Using CP2K with PBE+D3, the density and mean nearest-neighbour distance were calculated for 16 crystals that contain germanium, and the results are collected in the table below. Unlike the other columns, the mean atomic mass was not calculated in the runs but simply worked out from the formula.

```
crystal      structure  mean atomic mass (u)  density (g/cm³)  mean nearest-neighbour distance (Å)
Si3GeC2             Cm                  30.2             3.81                                 1.98
ZnGeO3             R3c                  37.2             6.19                                 1.92
Ge4SeS7           P3m1                  49.5             4.04                                 2.45
GeC        zinc blende                  42.3             5.78                                 1.99
Ca2CdGe           Fmmm                  66.3             4.44                                 3.16
GeSnPb5C5           Cm                 107.3             8.63                                 2.31
Zn3GeO4             Cm                  41.6             5.27                                 1.95
Ca2ZnGe           Fmmm                  54.5             3.94                                 3.01
Ge7C                Cm                  65.1             5.25                                 2.25
GePbF8            C2/m                  43.2             5.18                                 1.91
Sr3GeO           Pm-3m                  70.3             4.47                                 2.75
Ge5Sn3            P3m1                  89.9             5.28                                 2.58
SiGe3             P3m1                  61.5             4.50                                 2.44
Ge7Sn               Cm                  78.4             5.13                                 2.51
GeSn               R3m                  95.7             5.24                                 2.65
HgGeO3             R32                  64.2             8.69                                 2.02
```

On the whole, the mean nearest-neighbour distance tends to be larger where the mean atomic mass is higher. GeSnPb5C5 departs from this tendency: its mean atomic mass is higher than that of Ca2ZnGe (107.3 u against 54.5 u), yet its mean nearest-neighbour distance is smaller (2.31 Å against 3.01 Å). The mean nearest-neighbour distance ranges from 1.91 Å for GePbF8 up to 3.16 Å for Ca2CdGe.